Calculated with r2SCAN in the unnamed plane-wave code, the gap between filled and empty levels and outward shift of the neighbours of 12 point defects in crystals that contain aluminium are collected in the table below.

| crystal | crystal structure | defect | gap between filled and empty levels (eV) | mean outward shift of neighbours (Å) |
|---|---|---|---|---|
| YAlO3 | Imma | Al-on-Y antisite, cell of 40 atoms | 4.953 | -0.29 |
| Al3In3Sb5As | Pmm2 | Sb vacancy (site 1 of 5), cell of 23 atoms | 0.000 | -0.26 |
| AlGa2InAs4 | P-4m2 | As vacancy (next to 2 Ga and 2 In), cell of 63 atoms | 0.023 | -0.21 |
| AlGa6P4N3 | R3m | P vacancy (site 1 of 4), cell of 41 atoms | 0.000 | -0.19 |
| Al2SbAs | P3m1 | As-on-Sb antisite (site 3 of 3), cell of 48 atoms | 0.930 | -0.13 |
| AlIn2As3 | P3m1 | Al vacancy, cell of 23 atoms | 0.000 | -0.11 |
| AlN | zinc blende | N vacancy, cell of 53 atoms | 0.000 | -0.01 |
| Al2In2PN3 | Cm | Al-on-P antisite, cell of 32 atoms | 0.000 | 0.11 |
| TaAlO4 | Pbcn | Ta vacancy, cell of 47 atoms | 0.713 | 0.14 |
| AlGaO3 | R3c | Al vacancy, cell of 39 atoms | 0.166 | 0.17 |
| Al3GaO6 | Cm | Al vacancy (site 1 of 3), cell of 29 atoms | 0.442 | 0.22 |
| Ta3Al3N8 | Pm | Al vacancy (site 3 of 3), cell of 41 atoms | 0.326 | 0.24 |

Sorting by gap between filled and empty levels does not bring the outward shifts of the neighbours into any recognisable pattern.